Films with (001) faces: minimum direct gap, ionisation energy and surface energy

What we had here were 6 films with (001) faces, and for each of them we calculated the minimum direct gap, ionisation energy and surface energy with r2SCAN, using GPAW.

| crystal | crystal structure | film | minimum direct gap (eV) | ionisation energy (eV) | surface energy (J/m²) |
|---|---|---|---|---|---|
| CaCl2(001) | Pnnm | 4.1 Å | 6.31 | 8.333 | 0.32 |
| NaF(001) | rock salt | 11.4 Å | 6.62 | 7.196 | 0.34 |
| MgC2(001) | I4/mmm | 8.4 Å | 3.10 | 7.052 | 1.07 |
| MgS(001) | rock salt | 15.5 Å | 3.80 | 5.725 | 0.49 |
| Ag4WO4(001) | I4/mmm | 7.3 Å | 0.15 | 5.045 | 0.56 |
| RuSe2(001) | Pa-3 | 6.0 Å | 0.79 | 5.040 | 1.01 |

As a tendency rather than a strict rule, the crystals with the higher surface energies had the smaller minimum direct gaps. Take MgC2(001) and Ag4WO4(001). MgC2(001) had a higher surface energy (1.07 J/m² vs. 0.56 J/m²) but a larger minimum direct gap (3.10 eV vs. 0.15 eV), which went against the trend. For surface energy, the range ran from 0.32 J/m² for CaCl2(001) up to 1.07 J/m² for MgC2(001).